# Computed band gaps of crystals that contain chlorine

The following table covers 11 crystals that contain chlorine and gives their band gaps as calculated with optB88-vdW in VASP 6.6.1. The structures are relaxed with PBEsol first and then used as they are. The formula alone sets the mean atomic mass, so this column is not a calculated result.

| crystal | structure | band gap (eV) | mean atomic mass (u) |
|---|---|---|---|
| Rb2K3Cl5 | C2/m | 5.1 | 46.55 |
| CaSnPbCl6 | P312 | 2.9 | 64.30 |
| Cs2TeCl6 | Fm-3m | 2.6 | 67.35 |
| Ag5Cl4F | I4/mmm | 0.3 | 70.01 |
| Cs2PdCl4 | P4/mmm | 1.7 | 73.43 |
| Cs2CuBiCl6 | Fm-3m | 1.0 | 75.10 |
| Cs2AgBiCl6 | I4/mmm | 1.7 | 79.54 |
| Cs2GeI3Cl3 | R3m | 0.2 | 91.72 |
| Cs2SnI3Cl3 | R3m | 0.7 | 96.84 |
| Cs2HfI3Cl3 | R3m | 2.4 | 103.48 |
| Cs2PbI3Cl3 | R3m | 0.0 | 106.67 |

Rb2K3Cl5 has the largest band gap in the table, at 5.1 eV, and Cs2PbI3Cl3 the smallest, at 0.0 eV. A larger band gap usually goes with a lower mean atomic mass in this set.

Compare Cs2HfI3Cl3 and Ag5Cl4F. The band gap of Cs2HfI3Cl3 is larger, 2.4 eV against 0.3 eV, yet its mean atomic mass of 103.48 u is higher than the 70.01 u of Ag5Cl4F. Within one group the band gap changes direction along the series Cs2GeI3Cl3 0.2 eV, Cs2SnI3Cl3 0.7 eV, Cs2PbI3Cl3 0.0 eV.

Some of these crystals exist only on paper, and calculations of this kind do not show whether all of them can be made.